### Computed mean nearest-neighbour distance and density across crystals of three elements

The table lists the mean nearest-neighbour distance and density of 17 crystals of three elements, calculated with PET-OMat-S in UPET 0.3.1. The mean atomic mass requires no calculation beyond the formula itself.

```
crystal   structure  mean atomic mass (u)  mean nearest-neighbour distance (Å)  density (g/cm³)
FeWB8          C2/m                 32.62                               1.8198             6.78
WGeO4          P2/c                 53.41                               1.9017             6.12
Li8ZrO6         R-3                 16.18                               1.9435             2.96
CoRuB2        I-4m2                 45.41                               1.9787             8.47
MnCdO3       I4/mcm                 43.07                               2.0231             6.58
ScAl2N3        Immm                 23.49                               2.0547             4.08
KAlO2         Fd-3m                 24.52                               2.1462             2.48
ZnCuSi2      Pmn2_1                 46.27                               2.4300             5.07
MoSiGe       Pmn2_1                 65.55                               2.5595             7.18
Al2Cu2Pt       C2/m                 75.23                               2.5661             9.18
Hf2SiGe        Pmmm                114.42                               2.7234            10.33
NiSbTe4        P2/m                115.14                               2.7311             6.98
NbWMo          I4mm                124.23                               2.7620            12.37
YAgSi         P-62m                 74.95                               2.7843             6.18
Zn2AuGe       F-43m                100.09                               2.8202             9.62
Na4HgSb2       R-3m                 76.58                               3.0021             3.68
SnPb4Se5       R-3m                134.24                               3.0853             7.54
```

In this table, mean nearest-neighbour distance and mean atomic mass tend to rise together. Compare KAlO2 and WGeO4: the mean nearest-neighbour distance is 2.1462 Å for KAlO2 and 1.9017 Å for WGeO4, yet the mean atomic mass of KAlO2, 24.52 u, is lower than that of WGeO4, 53.41 u. With 2.7620 Å and 2.7843 Å, the mean nearest-neighbour distance of NbWMo and YAgSi is almost equal. Their mean atomic mass differs clearly, 124.23 u for NbWMo and 74.95 u for YAgSi.